Computed shear modulus, longitudinal speed of sound and bulk modulus of crystals that contain tantalum

The data set covers 11 crystals that contain tantalum. For each crystal it gives shear modulus, longitudinal speed of sound and bulk modulus, calculated with SevenNet-0 using SevenNet.

```json
[
  {"crystal": "TaB2", "structure": "P6/mmm", "shear modulus (GPa)": 97, "longitudinal speed of sound (km/s)": 5.989, "bulk modulus (GPa)": 305.7},
  {"crystal": "TaRuO4", "structure": "P2_1/c", "shear modulus (GPa)": 79, "longitudinal speed of sound (km/s)": 6.181, "bulk modulus (GPa)": 242.5},
  {"crystal": "ScTaO4", "structure": "P2_1/c", "shear modulus (GPa)": 68, "longitudinal speed of sound (km/s)": 6.199, "bulk modulus (GPa)": 165.6},
  {"crystal": "TiTaVN3", "structure": "P-6", "shear modulus (GPa)": 68, "longitudinal speed of sound (km/s)": 6.535, "bulk modulus (GPa)": 262.7},
  {"crystal": "TaV2Co6Ni3", "structure": "R-3m", "shear modulus (GPa)": 62, "longitudinal speed of sound (km/s)": 5.561, "bulk modulus (GPa)": 222.0},
  {"crystal": "Hf3Ta2WN6", "structure": "P-6", "shear modulus (GPa)": 61, "longitudinal speed of sound (km/s)": 4.971, "bulk modulus (GPa)": 251.9},
  {"crystal": "Y4TaNb2SbO16", "structure": "C2", "shear modulus (GPa)": 58, "longitudinal speed of sound (km/s)": 5.993, "bulk modulus (GPa)": 138.0},
  {"crystal": "TiTaCo2Rh2Ru2", "structure": "Pmmm", "shear modulus (GPa)": 55, "longitudinal speed of sound (km/s)": 5.205, "bulk modulus (GPa)": 235.6},
  {"crystal": "TaWMo2", "structure": "Heusler", "shear modulus (GPa)": 45, "longitudinal speed of sound (km/s)": 4.724, "bulk modulus (GPa)": 253.5},
  {"crystal": "Y2TaAs3O", "structure": "Immm", "shear modulus (GPa)": 29, "longitudinal speed of sound (km/s)": 4.477, "bulk modulus (GPa)": 92.6},
  {"crystal": "Li2TaNbO6", "structure": "Amm2", "shear modulus (GPa)": 19, "longitudinal speed of sound (km/s)": 4.542, "bulk modulus (GPa)": 63.7}
]
```

Crystals with a higher longitudinal speed of sound mostly have a higher shear modulus as well. Compare ScTaO4 with TaB2. The longitudinal speed of sound of ScTaO4, 6.199 km/s, is higher than the 5.989 km/s of TaB2. The shear modulus of ScTaO4, 68 GPa, is lower than the 97 GPa of TaB2. This goes against the tendency. TaB2 and Y4TaNb2SbO16 share almost the same longitudinal speed of sound: 5.989 km/s against 5.993 km/s. Their shear modulus differs clearly: 97 GPa against 58 GPa.